## Table of maximum atomic spin moment, maximum shift of a host atom, defect formation energy and outward shift of the neighbours for tin vacancies

We calculated the maximum atomic spin moment, maximum shift of a host atom, defect formation energy and outward shift of the neighbours of 7 tin vacancies with PBEsol as implemented in VASP 6.6.1, and the values are collected in the table.

<table>
<tr><th>crystal</th><th>crystal structure</th><th>defect</th><th>max. spin moment of an atom (μB)</th><th>max. shift of a host atom (Å)</th><th>defect formation energy (eV)</th><th>mean outward shift of neighbours (Å)</th></tr>
<tr><td>HfSn3O8</td><td>C2/m</td><td>Sn vacancy (site 1 of 2), cell of 35 atoms</td><td>0.417</td><td>0.252</td><td>12.6</td><td>0.12</td></tr>
<tr><td>LiAlSn2O6</td><td>R3</td><td>Sn vacancy (site 1 of 2), cell of 39 atoms</td><td>0.521</td><td>0.574</td><td>10.0</td><td>0.19</td></tr>
<tr><td>Zn2Sn3O8</td><td>P6_3mc</td><td>Sn vacancy, cell of 25 atoms</td><td>0.640</td><td>0.611</td><td>10.2</td><td>0.11</td></tr>
<tr><td>Sn3N4</td><td>Fd-3m</td><td>Sn vacancy (6-fold site), cell of 27 atoms</td><td>0.404</td><td>0.156</td><td>8.0</td><td>0.15</td></tr>
<tr><td>SnO2</td><td>I4/m</td><td>Sn vacancy, cell of 35 atoms</td><td>0.553</td><td>0.188</td><td>6.9</td><td>0.08</td></tr>
<tr><td>Fe3Sn</td><td>Fm-3m</td><td>Sn vacancy, cell of 31 atoms</td><td>2.638</td><td>0.880</td><td>0.8</td><td>-0.49</td></tr>
<tr><td>GeSn3O8</td><td>Cmmm</td><td>Sn vacancy (site 1 of 2), cell of 23 atoms</td><td>0.469</td><td>0.158</td><td>11.7</td><td>0.10</td></tr>
</table>

Among these crystals, the maximum shift of a host atom reached its maximum of 0.880 Å for the Sn vacancy in Fe3Sn and its minimum of 0.156 Å for the Sn vacancy in Sn3N4. When the crystals were compared pairwise, the one with the larger maximum atomic spin moment usually also had the larger maximum shift of a host atom. For the Sn vacancy in SnO2 and the Sn vacancy in HfSn3O8, the relation was reversed: the Sn vacancy in SnO2 had the larger maximum atomic spin moment (0.553 μB, compared with 0.417 μB), yet its maximum shift of a host atom (0.188 Å) was smaller than that of the Sn vacancy in HfSn3O8 (0.252 Å). The defects carried no charge, and the pure elements served as the reference for exchanged atoms in their energies.